## A table of defect formation energy and maximum shift of a host atom for point defects in crystals that contain tellurium

The table gives calculated defect formation energy and maximum shift of a host atom for 10 point defects in crystals that contain tellurium. The calculations were done in GPAW 26.7.0 at the PBE+D3(BJ) level.

| crystal | crystal structure | defect | defect formation energy (eV) | max. shift of a host atom (Å) |
|---|---|---|---|---|
| Mo2TeSeS2 | P3m1 | Te-on-Mo antisite (next to 6 S), cell of 24 atoms | 5.084 | 0.14 |
| Mo2TeS3 | P3m1 | S-on-Mo antisite (next to 3 S and 3 Te), cell of 24 atoms | 4.096 | 0.12 |
| W2TeS3 | P3m1 | S vacancy (site 2 of 3), cell of 23 atoms | 3.618 | 0.09 |
| Hf2TeSe2S | P3m1 | Te interstitial, cell of 25 atoms | 2.843 | 1.49 |
| Ga3InTe2S2 | P3m1 | Ga vacancy (site 2 of 3), cell of 31 atoms | 2.196 | 0.93 |
| Ga3InTe4 | P3m1 | Te vacancy (site 1 of 4), cell of 31 atoms | 1.741 | 0.38 |
| GaTe | C2/m | Ga vacancy (site 1 of 3), cell of 35 atoms | 1.704 | 0.83 |
| TiTeS | P3m1 | Te-on-S antisite, cell of 27 atoms | 1.442 | 0.10 |
| ZnSiGe2Te2 | R3m | Ge vacancy (next to 3 Ge and 1 Zn), cell of 23 atoms | 1.364 | 0.50 |
| HfTe2 | CdI2 type | Li interstitial, +1.2% biaxial strain in the (0001) plane, cell of 28 atoms | −1.344 | 0.04 |

Knowing the defect formation energy of a crystal in this table does not tell us much about its maximum shift of a host atom. Looking at the maximum shift of a host atom, the two ends are the Te interstitial in Hf2TeSe2S (1.49 Å) and the Li interstitial in HfTe2 (0.04 Å). All defects here are neutral. Their energies are given for atoms exchanged with the pure elements.